Volume per atom, formation energy and density of states near the Fermi level of crystals that contain zirconium

The following table contains calculated values: the volume per atom, formation energy and density of states near the Fermi level of 14 crystals that contain zirconium, obtained with PBE in VASP.

| crystal | volume per atom (Å³) | formation energy (eV/atom) | DOS within 0.2 eV of the Fermi level (states/eV per atom) |
|---|---|---|---|
| Zr2Hf2N3 (R3m) | 13.618 | -1.51 | 0.65 |
| ZrVN2 (Pmm2) | 10.612 | -1.11 | 0.64 |
| ZrPtSi2 (Pmma) | 16.663 | -0.68 | 0.57 |
| Zr3N2 (R-3m) | 14.625 | -1.44 | 0.53 |
| Sr2ZrAs4C (C2/m) | 21.730 | -0.10 | 0.51 |
| ZrHfSi3 (Cc) | 16.485 | -0.57 | 0.48 |
| ZrHfWN3 (P3m1) | 11.295 | -1.11 | 0.44 |
| ZrAlN (P31m) | 13.696 | -0.67 | 0.42 |
| ZrHfNb3N5 (Imm2) | 11.232 | -1.31 | 0.40 |
| ZrMoS5 (Pm) | 24.365 | -0.58 | 0.38 |
| ZrTi3Si3Ge (Pm) | 16.002 | -0.74 | 0.31 |
| ZrWSe8 (P422) | 23.571 | -0.49 | 0.30 |
| Zr3NbC4 (R-3m) | 12.565 | -0.86 | 0.27 |
| ZrHfSiC (P4/mmm) | 16.151 | -0.41 | 0.19 |

In general, a higher formation energy goes together with a larger volume per atom. Not every pair follows this pattern. For ZrVN2 the formation energy is -1.11 eV/atom and for Zr2Hf2N3 it is -1.51 eV/atom, so ZrVN2 has the higher formation energy, yet the volume per atom of ZrVN2, 10.612 Å³, is smaller than the 13.618 Å³ of Zr2Hf2N3. The 6 crystals that contain nitrogen have a mean volume per atom of 12.513 Å³, while the others have one of 18.442 Å³. ZrHfSi3 and ZrMoS5 have nearly the same formation energy (-0.57 eV/atom and -0.58 eV/atom) but clearly different volumes per atom: 16.485 Å³ and 24.365 Å³.